**Sheets that contain tantalum, computed work function and energy above the bulk**

The following table contains the work function and energy above the bulk of 9 sheets that contain tantalum. All values are calculated, using PBE+D3(BJ) in VASP.

| crystal | form | work function (eV) | energy above the bulk (J/m²) |
|---|---|---|---|
| Ta4MoS10 | 2 layers | 5.865 | 0.579 |
| LiTa2S4 | single layer | 5.750 | 0.625 |
| TaMoSe4 | 3 layers | 5.448 | 0.609 |
| Ta2ZnS4 | 2 layers | 5.283 | 0.593 |
| Hf3TaSe5S3 | 2 layers | 5.086 | 0.475 |
| Zr3TaSe8 | single layer | 5.035 | 0.494 |
| TaPtSeS3 | 2 layers | 4.920 | 0.526 |
| Ta3VSe8 | 2 layers | 4.856 | 0.554 |
| Ta3Br8 | single layer | 4.053 | 0.324 |

In most cases, a crystal with a larger work function also has a higher energy above the bulk. Hf3TaSe5S3 and Ta3VSe8 run against this tendency. Hf3TaSe5S3 has the larger work function of the two (5.086 eV against 4.856 eV), yet its energy above the bulk is lower (0.475 J/m² against 0.554 J/m²). Another exception concerns Ta4MoS10 and TaMoSe4. Of the two, Ta4MoS10 has the larger work function, 5.865 eV as opposed to 5.448 eV. Its energy above the bulk, however, is lower than that of TaMoSe4, at 0.579 J/m² against 0.609 J/m². LiTa2S4 shows the highest energy above the bulk, 0.625 J/m², whereas Ta3Br8 shows the lowest, 0.324 J/m².